# Computed Debye temperature, Poisson's ratio and shear modulus of selected crystals that contain magnesium

This table gives Debye temperature, Poisson's ratio and shear modulus for 10 crystals that contain magnesium. None of these values are measured. They come from CHGNet 0.3.0 calculations carried out in the chgnet package. Keep in mind that the mean atomic mass is taken from the formula and is not an outcome of the calculations.

<table>
<tr><th>crystal</th><th>elastic Debye temperature (K)</th><th>Poisson's ratio</th><th>shear modulus (GPa)</th><th>mean atomic mass (u)</th></tr>
<tr><td>Mg2Pb (antifluorite)</td><td>45.7</td><td>0.49</td><td>0.84</td><td>85.27</td></tr>
<tr><td>Mg2Si (antifluorite)</td><td>244.1</td><td>0.43</td><td>7.94</td><td>25.56</td></tr>
<tr><td>MgSe (rock salt)</td><td>201.2</td><td>0.41</td><td>11.07</td><td>51.64</td></tr>
<tr><td>MgRh2O4 (spinel)</td><td>327.1</td><td>0.40</td><td>29.03</td><td>42.02</td></tr>
<tr><td>MgCd3O4 (Pm-3m)</td><td>359.7</td><td>0.35</td><td>43.50</td><td>53.19</td></tr>
<tr><td>NaMgVO4 (Cmcm)</td><td>473.7</td><td>0.32</td><td>33.51</td><td>23.18</td></tr>
<tr><td>MgF2 (Pbcn)</td><td>531.2</td><td>0.30</td><td>39.38</td><td>20.77</td></tr>
<tr><td>MgTiO3 (Imma)</td><td>728.1</td><td>0.29</td><td>87.71</td><td>24.03</td></tr>
<tr><td>Mg3NiO4 (Pm-3m)</td><td>630.6</td><td>0.28</td><td>69.18</td><td>24.45</td></tr>
<tr><td>Mg2CrSeO8 (Amm2)</td><td>394.2</td><td>0.28</td><td>25.80</td><td>25.63</td></tr>
</table>

The shear modulus is highest for MgTiO3 (87.71 GPa) and lowest for Mg2Pb (0.84 GPa). The Debye temperature and the shear modulus tend to go together in this table: a higher Debye temperature usually comes with a higher shear modulus. NaMgVO4 and MgCd3O4 go against this trend. NaMgVO4 has the higher Debye temperature of the two (473.7 K against 359.7 K), yet its shear modulus (33.51 GPa) is lower than that of MgCd3O4 (43.50 GPa). Averaged over the 6 crystals that contain oxygen, the shear modulus is 48.12 GPa. For the remaining crystals the mean is 14.81 GPa.